Using VASP, I obtained the density, refractive index, volume per atom and static permittivity of 7 crystals of three elements at the PW91 level. These calculated values are listed in the table.

| crystal | structure | density (g/cm³) | long-wavelength refractive index | volume per atom (Å³) | static relative permittivity |
|---|---|---|---|---|---|
| Ca2OsH6 | Fm-3m | 4.84 | 2.1 | 10.529 | 11.54 |
| MgGeN2 | R-3m | 5.34 | 2.5 | 9.717 | 24.21 |
| LaScO3 | P3m1 | 5.45 | 2.2 | 14.135 | 25.39 |
| Sr2OsH6 | Fm-3m | 5.51 | 2.1 | 12.446 | 10.60 |
| ScAl3N4 | Pm-3m | 4.03 | 2.6 | 9.376 | 38.97 |
| ZrPtGe | half-Heusler | 9.93 | 4.2 | 20.007 | 21.57 |
| TiNiGe | half-Heusler | 6.53 | 4.8 | 15.195 | 29.08 |

On the whole, the refractive index rises with the static permittivity: where the static permittivity is higher, the refractive index is mostly higher too. I find a departure from this tendency in LaScO3 and ZrPtGe. The static permittivity is 25.39 for LaScO3 and 21.57 for ZrPtGe, so it is higher for LaScO3, yet the refractive index of LaScO3, 2.2, is lower than the 4.2 of ZrPtGe. The mean refractive index is 3.8 among the 3 crystals that contain germanium and 2.2 among those that do not.